Worked example: the Fermi velocities of crystals of the Cu3Au type

Here we look at 9 crystals of the Cu3Au type. Their Fermi velocities, as listed below, are results of calculations with WC, performed in FLEUR MaX-R8.1. Before these calculations were made, the structures were relaxed with PBEsol. The mean atomic mass given in the table is not a result of the calculations. It follows directly from the chemical formula.

| crystal | mean atomic mass (u) | mean Fermi velocity (×10⁵ m/s) |
|---|---|---|
| NiW3 | 152.6 | 5.49 |
| Ag3Au | 130.1 | 10.76 |
| HfRh3 | 121.8 | 4.30 |
| GdRu3 | 115.1 | 4.04 |
| Zn3Au | 98.3 | 12.40 |
| TiPd3 | 91.8 | 2.53 |
| Fe3Sn | 71.6 | 2.41 |
| Fe3Ge | 60.0 | 2.32 |
| Fe3Si | 48.9 | 2.11 |

The table suggests a connection between Fermi velocity and mean atomic mass. Crystals with a higher Fermi velocity usually show a higher mean atomic mass as well. The trend does not hold for Zn3Au and NiW3. Although the Fermi velocity of Zn3Au is higher (12.40 ×10⁵ m/s compared with 5.49 ×10⁵ m/s), its mean atomic mass of 98.3 u is lower than the 152.6 u of NiW3. Averaged over the 3 crystals that contain iron, the Fermi velocity comes to 2.28 ×10⁵ m/s, compared with 6.59 ×10⁵ m/s for the others.